## Results for crystals of space group P-3m1 that contain tin: density of states near the Fermi level and Fermi velocity

The table below lists the density of states near the Fermi level and Fermi velocity of 6 crystals of space group P-3m1 that contain tin, as they were calculated with PBEsol in CP2K. The mean atomic mass was not a result of the calculations. It followed directly from the formula.

| crystal | DOS within 0.2 eV of the Fermi level (states/eV per atom) | mean atomic mass (u) | mean Fermi velocity (×10⁵ m/s) |
|---|---|---|---|
| LiNiSn2 | 0.440 | 76 | 7.40 |
| LiCuSn2 | 0.341 | 77 | 9.73 |
| LiZnSn2 | 0.348 | 77 | 9.19 |
| LiAgSn2 | 0.376 | 88 | 9.84 |
| InPdSn2 | 0.426 | 115 | 7.03 |
| CuAuSn2 | 0.319 | 124 | 11.31 |

Among the crystals of the table, LiNiSn2 had the highest density of states near the Fermi level, at 0.440 states/eV per atom, and CuAuSn2 the lowest, at 0.319 states/eV per atom. As a tendency, the density of states near the Fermi level decreased across the table as the Fermi velocity increased. An exception was found in LiNiSn2 and InPdSn2. Although the Fermi velocity was higher for LiNiSn2 (7.40 ×10⁵ m/s) than for InPdSn2 (7.03 ×10⁵ m/s), the density of states near the Fermi level of LiNiSn2 was higher: 0.440 states/eV per atom against 0.426 states/eV per atom.